Substitution energy and density of states near the Fermi level of gallium-doped crystals that contain selenium

The table lists 6 gallium-doped crystals that contain selenium with their substitution energy and density of states near the Fermi level. Every value comes from my r2SCAN+D3(BJ) calculations in VASP 6.6.1.

```
crystal,crystal structure,defect,substitution energy (eV),DOS within 0.4 eV of the Fermi level (states/eV per atom)
Nb2Sn2SeS7,P3m1,"Ga-doped, cell of 36 atoms",1.93,0.26
Nb2PdSe2S4,C2/m,"Ga-doped, cell of 45 atoms",0.46,0.15
PtSe2,CdI2 type,"Ga-doped, cell of 27 atoms",-0.07,0.20
PtSeS,P-3m1,"Ga-doped, cell of 24 atoms",-0.20,0.19
TaSnSeS3,Pm,"Ga-doped, cell of 24 atoms",-0.33,0.29
Pt3TeSe5,P3m1,"Ga-doped, cell of 36 atoms",-0.45,0.19
```

I looked for a trend between substitution energy and density of states near the Fermi level, but the values look scattered. I get the highest density of states near the Fermi level for Ga-doped TaSnSeS3 (0.29 states/eV per atom) and the lowest density of states near the Fermi level for Ga-doped Nb2PdSe2S4 (0.15 states/eV per atom).